Computed mean nearest-neighbour distance, formation energy and density for crystals of three elements

The table lists the mean nearest-neighbour distance, formation energy and density of 17 crystals of three elements, calculated with PBE in the unnamed plane-wave code.

| crystal | structure | mean nearest-neighbour distance (Å) | formation energy (eV/atom) | density (g/cm³) |
|---|---|---|---|---|
| GaSb3As4 | R3m | 2.64 | 0.0283 | 4.32 |
| AlB3Sb4 | P-43m | 2.38 | 0.4058 | 5.35 |
| Pr2Ni2I | P6_3/mmc | 2.84 | -0.7430 | 6.81 |
| LaGaO3 | I4/mcm | 2.09 | -2.6358 | 7.05 |
| Sc4CN3 | Pm-3m | 2.28 | -1.4574 | 4.11 |
| Si4Ge3Sn | P-43m | 2.46 | 0.0848 | 3.98 |
| Ge2Se6C | C222 | 2.20 | 0.2882 | 3.75 |
| Cu6PdPt | Fm-3m | 2.63 | -0.1217 | 10.98 |
| Mg5TeSe4 | I-4m2 | 2.62 | -1.1693 | 3.31 |
| TiInO3 | R3c | 1.99 | -2.1255 | 5.81 |
| Ta4As3P | C2 | 2.58 | -0.6345 | 11.85 |
| In5As2P3 | Cm | 2.60 | -0.2373 | 4.90 |
| Ga3Cu3Sn2 | P4mm | 2.74 | 0.0862 | 7.31 |
| KNaGe7 | P3m1 | 2.81 | 0.0381 | 4.69 |
| SnBi2Te4 | I-4m2 | 3.15 | -0.1411 | 6.88 |
| CsSn2Cl5 | I4/mcm | 2.79 | -1.3397 | 3.43 |
| YMnO3 | R-3c | 2.04 | -2.5790 | 5.60 |

No crystal in the table exceeds Ta4As3P in density, at 11.85 g/cm³, and none falls below Mg5TeSe4, at 3.31 g/cm³. The density and the formation energy show no clear relation in this table.